**Data on maximum atomic spin moment and energy above the bulk for sheets that contain oxygen**

For 8 sheets that contain oxygen, the table reports maximum atomic spin moment and energy above the bulk. All entries come from PBE+D3(BJ) calculations run in GPAW.

```json
[
  {"crystal": "CuH2SO5", "form": "single layer", "max. spin moment of an atom (μB)": 0.64, "energy above the bulk (J/m²)": 0.697},
  {"crystal": "CoSO", "form": "single layer", "max. spin moment of an atom (μB)": 0.62, "energy above the bulk (J/m²)": 0.578},
  {"crystal": "VOF", "form": "2 layers", "max. spin moment of an atom (μB)": 1.84, "energy above the bulk (J/m²)": 0.421},
  {"crystal": "CoO2", "form": "3 layers", "max. spin moment of an atom (μB)": 0.74, "energy above the bulk (J/m²)": 0.341},
  {"crystal": "VBrO", "form": "2 layers", "max. spin moment of an atom (μB)": 1.83, "energy above the bulk (J/m²)": 0.296},
  {"crystal": "VBrClO", "form": "3 layers", "max. spin moment of an atom (μB)": 1.05, "energy above the bulk (J/m²)": 0.279},
  {"crystal": "V2BrClO2", "form": "single layer", "max. spin moment of an atom (μB)": 1.85, "energy above the bulk (J/m²)": 0.277},
  {"crystal": "MnC2O6", "form": "2 layers", "max. spin moment of an atom (μB)": 2.86, "energy above the bulk (J/m²)": 0.107}
]
```

In general, a larger maximum atomic spin moment goes with a lower energy above the bulk in this table. VOF and VBrClO run against this tendency: VOF has the larger maximum atomic spin moment of the two (1.84 μB against 1.05 μB), yet its energy above the bulk is higher (0.421 J/m² against 0.279 J/m²).